**Calculated values: outward shift of the neighbours and density of states near the Fermi level of point defects in crystals that contain platinum**

This table gives calculated outward shift of the neighbours and density of states near the Fermi level for 10 point defects in crystals that contain platinum. The calculations used PBE+D3(BJ) and were run in VASP.

| crystal | crystal structure | defect | mean outward shift of neighbours (Å) | DOS within 0.4 eV of the Fermi level (states/eV per atom) |
|---|---|---|---|---|
| PtIrO4 | P-3m1 | Pt vacancy, cell of 23 atoms | 0.171 | 0.65 |
| PtTe2 | CdI2 type | Pt vacancy, cell of 26 atoms | 0.083 | 0.44 |
| Pt2Te3 | R-3m | Te-on-Pt antisite (next to 3 Pt and 3 Te), cell of 30 atoms | 0.180 | 0.40 |
| PtSe2 | CdI2 type | Se vacancy, +1.6% biaxial strain in the (0001) plane, cell of 26 atoms | 0.036 | 0.36 |
| Pt2TeSe2S | Pm | Se vacancy (site 1 of 2), cell of 23 atoms | −0.034 | 0.36 |
| Pt3Se5S | P3m1 | Pt vacancy (site 3 of 3), cell of 35 atoms | 0.055 | 0.34 |
| Pt5Se6S4 | Cm | Pt vacancy (site 4 of 5), cell of 29 atoms | 0.082 | 0.33 |
| Pt4Te3Se5 | P3m1 | Pt-on-Te antisite (site 2 of 3), cell of 36 atoms | −0.100 | 0.31 |
| Pt3Se4S2 | P-3m1 | S-on-Se antisite (site 2 of 2), cell of 36 atoms | −0.032 | 0.22 |
| HfPtSe3S | P3m1 | Pt-on-Hf antisite, cell of 24 atoms | −0.078 | 0.18 |

- There is a general tendency for the outward shift of the neighbours to be larger when the density of states near the Fermi level is higher.
- Compared with the Pt vacancy in Pt5Se6S4, the Se vacancy in Pt2TeSe2S has a higher density of states near the Fermi level (0.36 states/eV per atom versus 0.33 states/eV per atom) but a smaller outward shift of the neighbours (−0.034 Å versus 0.082 Å), contrary to the general pattern.
- Separating the 7 crystals that contain selenium from the rest gives mean outward shift of the neighbours values of −0.010 Å and 0.145 Å respectively.